# Computed values for sheets that contain tin: electron affinity, ionisation energy and band gap

Listed here are 9 sheets that contain tin with their electron affinity, ionisation energy and band gap, all calculated with PBE0@PBE using GPAW 26.7.0. The geometries were taken from an earlier relaxation with rev-vdW-DF2.

| crystal | form | electron affinity (eV) | ionisation energy (eV) | band gap (eV) |
|---|---|---|---|---|
| ZrSnF6 | 2 layers | 1.47 | 7.5 | 6.0 |
| SnPbBr4 | 2 layers | 3.66 | 7.4 | 3.7 |
| PtSn3Se8 | 2 layers | 4.54 | 6.7 | 2.2 |
| BaSnF4 | 2 layers | 1.49 | 6.7 | 5.2 |
| GeSnO2 | single layer | 3.36 | 6.6 | 3.2 |
| SnPS3 | 2 layers | 3.54 | 6.4 | 2.9 |
| SnPbO2 | 4 layers | 3.42 | 5.5 | 2.1 |
| GeSnBi4Te8 | single layer | 3.84 | 5.4 | 1.6 |
| Sn2BiSb3Te8 | 2 layers | 3.98 | 5.0 | 1.1 |

Of the crystals listed, PtSn3Se8 has the largest electron affinity (4.54 eV) and ZrSnF6 the smallest electron affinity (1.47 eV). There is a general tendency for a larger band gap to be accompanied by a smaller electron affinity. One departure from the tendency involves SnPbBr4 and SnPbO2. Although SnPbBr4 has the larger band gap of the two, at 3.7 eV against 2.1 eV, its electron affinity of 3.66 eV is larger than the 3.42 eV of SnPbO2. PtSn3Se8 and GeSnBi4Te8 likewise break the trend. The band gap of PtSn3Se8 is larger, at 2.2 eV compared with 1.6 eV, whereas its electron affinity is larger: 4.54 eV against 3.84 eV for GeSnBi4Te8.